# Results for crystals of space group Cm: mean nearest-neighbour distance, Poisson's ratio and estimated Vickers hardness

The following table gives calculated values for 9 crystals of space group Cm: the mean nearest-neighbour distance, Poisson's ratio and estimated Vickers hardness, obtained with PET-MAD-S 1.6 in UPET 0.3.1.

```json
[
  {"crystal": "Si4Ge4SnC", "mean nearest-neighbour distance (Å)": 2.24, "Poisson's ratio": 0.2369, "estimated Vickers hardness (GPa)": 8},
  {"crystal": "Ga3In2P5", "mean nearest-neighbour distance (Å)": 2.40, "Poisson's ratio": 0.2583, "estimated Vickers hardness (GPa)": 6},
  {"crystal": "Al3Ga2InP5N", "mean nearest-neighbour distance (Å)": 2.23, "Poisson's ratio": 0.2629, "estimated Vickers hardness (GPa)": 7},
  {"crystal": "Ge2Sn3C", "mean nearest-neighbour distance (Å)": 2.38, "Poisson's ratio": 0.2833, "estimated Vickers hardness (GPa)": 5},
  {"crystal": "Al5In2AsP6", "mean nearest-neighbour distance (Å)": 2.40, "Poisson's ratio": 0.2652, "estimated Vickers hardness (GPa)": 6},
  {"crystal": "In6PN5", "mean nearest-neighbour distance (Å)": 2.19, "Poisson's ratio": 0.3271, "estimated Vickers hardness (GPa)": 7},
  {"crystal": "SiGe3Sn2", "mean nearest-neighbour distance (Å)": 2.50, "Poisson's ratio": 0.2692, "estimated Vickers hardness (GPa)": 5},
  {"crystal": "AlGa5As3P2N", "mean nearest-neighbour distance (Å)": 2.25, "Poisson's ratio": 0.2438, "estimated Vickers hardness (GPa)": 8},
  {"crystal": "In8AsP7", "mean nearest-neighbour distance (Å)": 2.56, "Poisson's ratio": 0.3016, "estimated Vickers hardness (GPa)": 4}
]
```

With 2.56 Å, the mean nearest-neighbour distance of In8AsP7 is the largest in the table. The mean nearest-neighbour distance of In6PN5, 2.19 Å, is the smallest. There is a general trend in the table. When the mean nearest-neighbour distance is larger, the estimated Vickers hardness is in most cases lower. The trend does not hold for Si4Ge4SnC and In6PN5. Although Si4Ge4SnC has the larger mean nearest-neighbour distance, 2.24 Å compared with 2.19 Å, its estimated Vickers hardness of 8 GPa is higher than that of In6PN5, 7 GPa. Likewise, the tendency does not hold for AlGa5As3P2N and Al3Ga2InP5N. AlGa5As3P2N has the larger mean nearest-neighbour distance of the two (2.25 Å, while Al3Ga2InP5N has 2.23 Å), and yet its estimated Vickers hardness (8 GPa) is higher than that of Al3Ga2InP5N (7 GPa).

Whether every crystal here can be made is not something these calculations answer, and some exist only on paper.